### Calculated density of states near the Fermi level and work function of films that contain titanium

The table below lists 9 films that contain titanium with their density of states near the Fermi level and work function. All values were calculated with PBEsol in VASP.

```json
[
  {"crystal": "TiNi4W(100)", "crystal structure": "C2/m", "film": "3.9 Å", "DOS within 0.2 eV of the Fermi level (states/eV per atom)": 1.411, "work function (eV)": 4.94},
  {"crystal": "TiB(010)", "crystal structure": "Pnma", "film": "9.1 Å", "DOS within 0.2 eV of the Fermi level (states/eV per atom)": 0.616, "work function (eV)": 3.92},
  {"crystal": "TiWC(11-20)", "crystal structure": "P3m1", "film": "6.0 Å", "DOS within 0.2 eV of the Fermi level (states/eV per atom)": 0.883, "work function (eV)": 3.72},
  {"crystal": "ZrTiSi4(110)", "crystal structure": "F222", "film": "4.3 Å", "DOS within 0.2 eV of the Fermi level (states/eV per atom)": 0.445, "work function (eV)": 3.60},
  {"crystal": "Ti3Be2Ga(10-10)", "crystal structure": "P-3m1", "film": "14.6 Å", "DOS within 0.2 eV of the Fermi level (states/eV per atom)": 0.990, "work function (eV)": 3.60},
  {"crystal": "Zr3Hf4TiSi8(001)", "crystal structure": "–", "film": "12 Å, Ti at the surface", "DOS within 0.2 eV of the Fermi level (states/eV per atom)": 0.613, "work function (eV)": 3.50},
  {"crystal": "TiN(110)", "crystal structure": "rock salt", "film": "13.4 Å", "DOS within 0.2 eV of the Fermi level (states/eV per atom)": 0.418, "work function (eV)": 3.18},
  {"crystal": "Ti3Nb2N5(110)", "crystal structure": "I4/mmm", "film": "8.6 Å", "DOS within 0.2 eV of the Fermi level (states/eV per atom)": 0.416, "work function (eV)": 2.96},
  {"crystal": "HfTiN2(010)", "crystal structure": "Pmmn", "film": "4.4 Å", "DOS within 0.2 eV of the Fermi level (states/eV per atom)": 0.429, "work function (eV)": 2.84}
]
```

The highest density of states near the Fermi level in the table belongs to TiNi4W(100) (1.411 states/eV per atom). The lowest density of states near the Fermi level belongs to Ti3Nb2N5(110) (0.416 states/eV per atom). On the whole, a larger work function goes with a higher density of states near the Fermi level in this table. Expect some exceptions. The tendency does not hold for TiB(010) and Ti3Be2Ga(10-10). The work function of TiB(010) is 3.92 eV and that of Ti3Be2Ga(10-10) is 3.60 eV, but the density of states near the Fermi level of TiB(010) (0.616 states/eV per atom) is lower than that of Ti3Be2Ga(10-10) (0.990 states/eV per atom). The 3 crystals that contain nitrogen have a mean density of states near the Fermi level of 0.421 states/eV per atom. For the others the mean is 0.826 states/eV per atom.